The table below lists 7 magnesium-doped crystals with their maximum atomic spin moment and maximum gap near the Fermi level, all of them calculated with r2SCAN in GPAW.

```json
[
  {"crystal": "Al2SiO5", "crystal structure": "P-1", "defect": "Mg-doped, cell of 32 atoms", "max. spin moment of an atom (μB)": 0.09, "max. gap near the Fermi level (eV)": 6.54},
  {"crystal": "Al2O3", "crystal structure": "C2/m", "defect": "Mg-doped, cell of 30 atoms", "max. spin moment of an atom (μB)": 0.09, "max. gap near the Fermi level (eV)": 5.49},
  {"crystal": "AlN", "crystal structure": "wurtzite", "defect": "Mg-doped, cell of 36 atoms", "max. spin moment of an atom (μB)": 0.10, "max. gap near the Fermi level (eV)": 4.65},
  {"crystal": "Li3SbS3", "crystal structure": "R-3", "defect": "Mg-doped, cell of 28 atoms", "max. spin moment of an atom (μB)": 0.14, "max. gap near the Fermi level (eV)": 2.05},
  {"crystal": "ScAlN2", "crystal structure": "Cm", "defect": "Mg-doped, cell of 24 atoms", "max. spin moment of an atom (μB)": 0.18, "max. gap near the Fermi level (eV)": 3.20},
  {"crystal": "NaAlI4", "crystal structure": "Pnma", "defect": "Mg-doped, cell of 24 atoms", "max. spin moment of an atom (μB)": 0.20, "max. gap near the Fermi level (eV)": 2.41},
  {"crystal": "Zn2Co3O8", "crystal structure": "P6_3mc", "defect": "Mg-doped, cell of 26 atoms", "max. spin moment of an atom (μB)": 0.69, "max. gap near the Fermi level (eV)": 0.46}
]
```

Of all the crystals here, the maximum gap near the Fermi level is largest for Mg-doped Al2SiO5 (6.54 eV) and smallest for Mg-doped Zn2Co3O8 (0.46 eV). If you sort by maximum gap near the Fermi level, the maximum atomic spin moments tend to drop as you go, so a larger maximum gap near the Fermi level mostly goes with a smaller maximum atomic spin moment. The tendency does not hold for every pair. Mg-doped ScAlN2 has the larger maximum gap near the Fermi level (3.20 eV against 2.05 eV for Mg-doped Li3SbS3), yet its maximum atomic spin moment of 0.18 μB is larger than that of Mg-doped Li3SbS3, at 0.14 μB.